Here are the calculated ionisation energy and band gap for 7 sheets that contain bismuth, obtained with PBE+D3 in CP2K 2026.2. Structure relaxation was done earlier, with PBE+D3(BJ).

```
crystal               form  ionisation energy (eV)  band gap (eV)
CdBiClO2      single layer                     6.9            3.2
BiSb3Te6          2 layers                     4.7            0.4
BiIO              3 layers                     6.3            1.6
Bi4Te5Se          2 layers                     4.9            0.5
Bi2Te3            3 layers                     4.8            0.5
Bi2Sb4Te3Se6  single layer                     5.4            0.8
CaBiS2F       single layer                     4.9            0.7
```

On the whole, the band gap is larger where the ionisation energy is higher. Of the crystals in the table, CdBiClO2 has the largest band gap, 3.2 eV, and BiSb3Te6 the smallest band gap, 0.4 eV.